A table of band gap and net spin moment per atom for crystals of space group C2/m

Calculated band gap and net spin moment per atom are given for 21 crystals of space group C2/m, using r2SCAN as implemented in GPAW. Unlike the other columns, the mean atomic mass comes from the formula alone.

<table>
<tr><th>crystal</th><th>band gap (eV)</th><th>net moment per atom (μB)</th><th>mean atomic mass (u)</th></tr>
<tr><td>MgMnO2</td><td>2.1</td><td>0.000</td><td>28</td></tr>
<tr><td>NaCrO2</td><td>2.7</td><td>0.000</td><td>27</td></tr>
<tr><td>Y5Mo2O12</td><td>0.4</td><td>0.053</td><td>44</td></tr>
<tr><td>In3WMo2O12</td><td>0.3</td><td>0.056</td><td>51</td></tr>
<tr><td>HfTi2TaO8</td><td>0.0</td><td>0.083</td><td>49</td></tr>
<tr><td>Ca2PtRhO6</td><td>0.0</td><td>0.100</td><td>47</td></tr>
<tr><td>Na2IrO3</td><td>0.0</td><td>0.167</td><td>48</td></tr>
<tr><td>HfTi2MoO8</td><td>0.0</td><td>0.167</td><td>42</td></tr>
<tr><td>Cu2As2O7</td><td>0.7</td><td>0.182</td><td>35</td></tr>
<tr><td>NaNiO2</td><td>0.1</td><td>0.250</td><td>28</td></tr>
<tr><td>HfTaRu2O8</td><td>0.0</td><td>0.250</td><td>57</td></tr>
<tr><td>Mg3CoF8</td><td>1.8</td><td>0.250</td><td>24</td></tr>
<tr><td>TaFePb2O6</td><td>1.3</td><td>0.500</td><td>75</td></tr>
<tr><td>MnH4Cl2O2</td><td>2.9</td><td>0.556</td><td>18</td></tr>
<tr><td>MnH4Br2O2</td><td>2.9</td><td>0.556</td><td>28</td></tr>
<tr><td>Na3TiCo2O6</td><td>0.4</td><td>0.583</td><td>28</td></tr>
<tr><td>FeRuBi2O6</td><td>0.0</td><td>0.601</td><td>67</td></tr>
<tr><td>Ca2Mn3O8</td><td>2.0</td><td>0.692</td><td>29</td></tr>
<tr><td>CsCrCl3</td><td>0.8</td><td>0.800</td><td>58</td></tr>
<tr><td>CaFeClO2</td><td>0.9</td><td>1.000</td><td>33</td></tr>
<tr><td>Cr5Te8</td><td>0.0</td><td>1.111</td><td>99</td></tr>
</table>

On average, net spin moment per atom is 0.785 μB for the 3 crystals that contain chlorine and 0.311 μB for the rest. We see no systematic dependence of mean atomic mass on net spin moment per atom here.